This memo covers 6 crystals of space group Pnnm that contain nitrogen. Their formation energy, lattice parameter b, mean nearest-neighbour distance and lattice parameter c come from r2SCAN calculations run in the unnamed code and are given in the table that follows.

| crystal | formation energy (eV/atom) | b (Å) | mean nearest-neighbour distance (Å) | c (Å) |
|---|---|---|---|---|
| TiMoN2 | -1.1167 | 5.55 | 2.14 | 2.8661 |
| HfMoN2 | -1.0348 | 5.75 | 2.23 | 3.0024 |
| SiN | -0.9807 | 7.21 | 1.74 | 2.8859 |
| VMoN2 | -0.8520 | 5.48 | 2.10 | 2.8024 |
| NbMoN2 | -0.8349 | 5.75 | 2.20 | 2.9154 |
| CN | 0.3400 | 5.29 | 1.43 | 2.3633 |

The table shows a positive tendency between lattice parameter c and mean nearest-neighbour distance. A larger lattice parameter c mostly comes with a larger mean nearest-neighbour distance. SiN and TiMoN2 go against this tendency. The lattice parameter c of SiN (2.8859 Å) is larger than that of TiMoN2 (2.8661 Å), yet its mean nearest-neighbour distance (1.74 Å) is smaller than the mean nearest-neighbour distance of TiMoN2 (2.14 Å). The largest lattice parameter c in the table belongs to HfMoN2, and the smallest lattice parameter c belongs to CN.